## Computed mean nearest-neighbour distances of crystals that contain carbon

The data cover 11 crystals that contain carbon. Their mean nearest-neighbour distances were computed in DFTB+ at the non-SCC DFTB level. The mean atomic mass is not a result of the calculations. It follows from the formula.

```
crystal    structure  mean atomic mass (u)  mean nearest-neighbour distance (Å)
SiC2            P3m1                  17.4                               1.7301
SiC2           P-3m1                  17.4                               1.6367
Si2CN4        P2_1/m                  17.7                               1.5711
SiC             R-3m                  20.0                               1.7531
SiC            P-6m2                  20.0                               1.7673
SiC           P6_3mc                  20.0                               1.8973
SiC             Pmma                  20.0                               1.8884
SiC      zinc blende                  20.0                               1.8984
SiC             Amm2                  20.0                               1.7933
SiC         wurtzite                  20.0                               1.8978
SiC         P4_2/mnm                  20.0                               1.8725
```

The largest mean nearest-neighbour distance in the table belongs to SiC (zinc blende), at 1.8984 Å. The smallest belongs to Si2CN4, at 1.5711 Å. In most cases, the crystal with the higher mean atomic mass also has the larger mean nearest-neighbour distance. Some pairs break this pattern. Si2CN4 and SiC2 (P3m1) go against this tendency. Si2CN4 has the higher mean atomic mass of the two (17.7 u against 17.4 u). Yet its mean nearest-neighbour distance is smaller (1.5711 Å against 1.7301 Å).